### Density of states near the Fermi level and defect formation energy across a set of point defects in crystals that contain tin

Calculated values of density of states near the Fermi level and defect formation energy for 12 point defects in crystals that contain tin are collected in the table. The calculations used PBEsol in GPAW.

| crystal | crystal structure | defect | DOS within 0.4 eV of the Fermi level (states/eV per atom) | defect formation energy (eV) |
|---|---|---|---|---|
| CdAuSn2 | P-3m1 | Au-on-Cd antisite, cell of 36 atoms | 0.371 | -0.3 |
| Ge3Sn | Cm | Sn-on-Ge antisite (site 2 of 9), cell of 24 atoms | 0.098 | 0.1 |
| ZnAg6Sn | Pmm2 | Ag-on-Sn antisite, cell of 32 atoms | 0.293 | 0.1 |
| LiMgPtSn | F-43m | Mg-on-Sn antisite, cell of 32 atoms | 0.255 | 0.3 |
| Si3GeSn2C4 | R3m | Sn-on-Si antisite (next to 3 C), cell of 30 atoms | 0.117 | 0.3 |
| Si2GeSnC2 | P3m1 | Sn-on-C antisite (next to 3 Si and 1 Sn), cell of 24 atoms | 0.127 | 0.5 |
| Si3Ge4Sn | P3m1 | Ge vacancy (next to 1 Ge and 3 Sn), cell of 31 atoms | 0.203 | 0.8 |
| FeRu2Sn | Heusler | Fe-on-Sn antisite, cell of 32 atoms | 0.819 | 1.1 |
| Ge11Sn5 | Pmm2 | Ge vacancy (site 4 of 7), cell of 31 atoms | 0.214 | 1.5 |
| HfSnTe2S2 | Imma | S-on-Sn antisite, cell of 24 atoms | 0.308 | 2.0 |
| Si4Ge3Sn | P3m1 | Ge vacancy (next to 4 Ge), cell of 31 atoms | 0.173 | 2.2 |
| Ge5Sn | P2/m | Sn vacancy, cell of 23 atoms | 0.211 | 2.4 |

The density of states near the Fermi level is highest for the Fe-on-Sn antisite in FeRu2Sn (0.819 states/eV per atom) and lowest for the Sn-on-Ge antisite in Ge3Sn (0.098 states/eV per atom). The density of states near the Fermi level does not follow the defect formation energy in any clear way across these crystals. Taking the 7 crystals that contain germanium as one group, their mean density of states near the Fermi level is 0.163 states/eV per atom, against 0.409 states/eV per atom for the rest. Defect energies are given for neutral defects, with atoms exchanged with the pure elements.